## Calculated density and mean nearest-neighbour distance of crystals that contain aluminium

The density and mean nearest-neighbour distance of 9 crystals that contain aluminium were calculated with MACE-MPA-0 in MACE and are listed below. The mean atomic mass is not a calculated result. It follows from the formula.

```
crystal       structure  density (g/cm³)  mean atomic mass (u)  mean nearest-neighbour distance (Å)
MgAl            WC type            2.160                 25.64                                3.002
AlNiF5             Immm            3.660                 25.81                                1.826
AlInS3             R-3c            4.014                 47.60                                2.434
VCr2AlO6             R3            4.613                 27.79                                1.960
AlBiS3              R3c            5.048                 66.43                                2.467
AlGa2InSb4          R3m            5.090                 96.04                                2.702
GdAl2       cubic Laves            5.666                 70.40                                2.958
Al2Mo2CN3          P3m1            6.373                 37.49                                2.089
Al3NiPtRu          P4mm            9.011                 72.63                                2.563
```

Density and mean atomic mass mostly rise together: a higher density usually means a higher mean atomic mass. Al2Mo2CN3 and AlBiS3 go against this. Al2Mo2CN3 has the higher density (6.373 g/cm³ against 5.048 g/cm³), yet its mean atomic mass is lower: 37.49 u against 66.43 u.

Although the atoms of AlBiS3 are heavier than those of Al2Mo2CN3, AlBiS3 is less dense. Its volume per atom is 21.850 Å³, compared with 9.768 Å³ for Al2Mo2CN3, and this difference more than compensates for the greater mass. Range of the density: from 2.160 g/cm³ for MgAl to 9.011 g/cm³ for Al3NiPtRu. AlBiS3 and AlGa2InSb4: density 5.048 g/cm³ and 5.090 g/cm³, mean atomic mass 66.43 u and 96.04 u. Almost equal in the one, clearly apart in the other.